# Table of interlayer binding energy and band gap for sheets that contain tin

Calculations with PBE+D3(BJ) in Quantum ESPRESSO 7.5 gave the interlayer binding energy and band gap of the 6 sheets that contain tin listed here.

| crystal | form | binding energy of the two layers (J/m²) | band gap (eV) |
|---|---|---|---|
| SnTeSe | parallel, Te over Te | 0.4056 | 0.00 |
| SnTe2 | turned 180°, Te over Sn | 0.4824 | 0.00 |
| SnSe2 | parallel, Se over a deeper Se | 0.3594 | 0.62 |
| SnSeS | turned 180°, Se over Se | 0.3366 | 0.80 |
| SnS2 | parallel, S over Sn | 0.2837 | 1.34 |
| SnO2 | parallel, O over a deeper O | 0.2933 | 2.33 |

Crystals with a larger band gap tended to have a lower interlayer binding energy. Compared with SnS2, SnO2 had a larger band gap, 2.33 eV against 1.34 eV, but a higher interlayer binding energy, 0.2933 J/m² against 0.2837 J/m², contrary to the tendency. No crystal in the table exceeded SnTe2 in interlayer binding energy, which came to 0.4824 J/m², and none fell below SnS2, at 0.2837 J/m².